The table below lists the elastic constant C13 and bulk modulus of 14 crystals of two elements. All values were calculated with LDA in SIESTA.

```
crystal  structure  C13 (GPa)  bulk modulus (GPa)
RuO2        rutile     238.44              311.39
HfN      NiAs type     151.32              297.94
SiC         P6_3mc      55.42              226.64
AuPd        P4/mmm     203.60              207.52
NbAs        I4_1md     130.35              184.66
In2O3         R-3c     121.11              174.83
InN       wurtzite      89.96              134.25
AlAg          R-3m      79.06              118.72
Ge3C         P-4m2      63.26              101.43
CdS       wurtzite      58.24               75.75
SnS2        P6_3mc      20.89               44.42
Mg3Bi2       P-3m1      25.28               43.28
InSe           R3m      22.65               37.15
Na3As     P6_3/mmc       6.46               26.72
```

Where the elastic constant C13 is higher, the bulk modulus is mostly higher too. The tendency does not hold for InN and SiC: InN has the higher elastic constant C13, 89.96 GPa against 55.42 GPa, but a lower bulk modulus, 134.25 GPa against 226.64 GPa. The elastic constant C13 ranges from 6.46 GPa for Na3As to 238.44 GPa for RuO2.